# Crystals that contain manganese: calculated mean nearest-neighbour distances

The following table gives calculated values for the mean nearest-neighbour distances of 6 crystals that contain manganese. The calculations were carried out in VASP with BEEF-vdW. Only the mean atomic mass is not a calculated quantity here, as it follows from the formula.

| crystal | structure | mean nearest-neighbour distance (Å) | mean atomic mass (u) |
|---|---|---|---|
| MnFe2Pt5 | I4/mmm | 2.76 | 142.75 |
| LaMnGe | P4/nmm | 2.71 | 88.83 |
| MnIr | P4/mmm | 2.64 | 123.58 |
| MnGa4Ir3 | Im-3m | 2.63 | 113.81 |
| Ti2MnCoSb2 | R3m | 2.57 | 75.52 |
| MnN | zinc blende | 1.85 | 34.47 |

Of the crystals in the table, MnFe2Pt5 has the largest mean nearest-neighbour distance, 2.76 Å, and MnN has the smallest, 1.85 Å. The table suggests a connection between mean atomic mass and mean nearest-neighbour distance. Crystals with a higher mean atomic mass usually show a larger mean nearest-neighbour distance as well. The trend does not hold for MnIr and LaMnGe. Although the mean atomic mass of MnIr is higher (123.58 u compared with 88.83 u), its mean nearest-neighbour distance of 2.64 Å is smaller than the 2.71 Å of LaMnGe.